Computed lattice parameter c and density for crystals of space group I-42m that contain oxygen

Using PBE in the unnamed plane-wave code, lattice parameter c and density were calculated for 11 crystals of space group I-42m that contain oxygen, and the table gives the results. The mean atomic mass needs no calculation of the crystal, since the formula fixes it. PBE usually gives volumes slightly larger than measured, and so densities slightly too low.

```
crystal     c (Å)  mean atomic mass (u)  density (g/cm³)
SrCaHf2O6   8.303                  58.1             7.09
HfSn3O8    10.902                  55.2             7.77
BaSrRu2O6   8.072                  52.3             6.78
Zr3HfO8    10.556                  48.3             6.98
GeSn3O8    10.861                  46.4             6.81
Zr3SnO8    10.656                  43.4             6.17
SrCaRu2O6   7.995                  42.6             5.87
LuYAl2O6    7.443                  41.4             6.73
VCu3O4      9.040                  38.2             5.34
Na3VO4      9.596                  23.0             2.49
Na3PO4      9.124                  20.5             2.42
```

A tendency is clear: where the density is higher, the mean atomic mass is mostly higher too. Compare HfSn3O8 with SrCaHf2O6: HfSn3O8 has the higher density, 7.77 g/cm³ against 7.09 g/cm³, and still its mean atomic mass (55.2 u) is lower than that of SrCaHf2O6 (58.1 u).

Why is SrCaHf2O6 less dense than HfSn3O8 despite its heavier atoms? Its volume per atom is 13.6 Å³, against 11.8 Å³ for HfSn3O8, and since density is mean atomic mass over volume per atom, this larger volume is the reason. HfSn3O8 shows the highest density here (7.77 g/cm³), Na3PO4 the lowest (2.42 g/cm³). On average, the density is 7.28 g/cm³ for the 3 crystals that contain hafnium and 5.33 g/cm³ for the others.